Below, 10 films with (010) faces are listed together with their ionisation energy, electron affinity and minimum direct gap, which were obtained from PBE0@PBE calculations in GPAW. All calculations were performed on structures previously relaxed with PBE.

```
crystal        crystal structure                    film  ionisation energy (eV)  electron affinity (eV)  minimum direct gap (eV)
Ge2SnN4(010)              P2_1/m                   4.8 Å                     7.1                     5.7                     1.41
GaAlN2(010)                   Cm                   7.9 Å                     7.0                     2.9                     4.08
BaGa2As2(010)             P2_1/c                  15.2 Å                     4.8                     3.1                     1.89
Ga4Se5S(010)                   –  12 Å, S at the surface                     6.5                     3.6                     2.86
ZrO2(010)                 P2_1/c                  10.5 Å                     5.2                     1.0                     4.24
Mg3CdO4(010)                C2/m                   7.7 Å                     6.2                     3.2                     2.99
Li2AgBr3(010)               C2/m                  18.0 Å                     7.2                     2.6                     4.56
Al2AsP(010)                   Cm                   6.0 Å                     6.2                     4.6                     1.65
Ta2O5(010)                  Pmmn                  19.7 Å                     7.2                     3.7                     4.55
Ca2HF3(010)                    –   8 Å, H at the surface                     6.6                     1.1                     6.02
```

The smallest minimum direct gap was calculated for Ge2SnN4(010) and the largest for Ca2HF3(010), with values of 1.41 eV and 6.02 eV respectively. Crystals with a larger electron affinity tend to have a smaller minimum direct gap. Against the trend, a larger electron affinity is found for Ta2O5(010) than for BaGa2As2(010) (3.7 eV and 3.1 eV), whereas the minimum direct gap of Ta2O5(010) is larger: 4.55 eV, compared with 1.89 eV.